Calculated values of the lattice parameter b and formation energy follow for 6 crystals of space group P2_1/c. The method is r2SCAN+D4, and the program is the unnamed code.

| crystal | b (Å) | formation energy (eV/atom) |
|---|---|---|
| TeH3C4 | 5.90 | 0.178 |
| H3SeC4 | 5.84 | 0.097 |
| H3C4S | 5.83 | 0.010 |
| H3C4O | 5.18 | -0.164 |
| BeInN | 5.01 | -0.501 |
| LiBeN | 4.70 | -1.031 |

There is no exception: the lattice parameter b and the formation energy put the crystals in the same order. The highest formation energy belongs to TeH3C4 (0.178 eV/atom), the lowest formation energy to LiBeN (-1.031 eV/atom).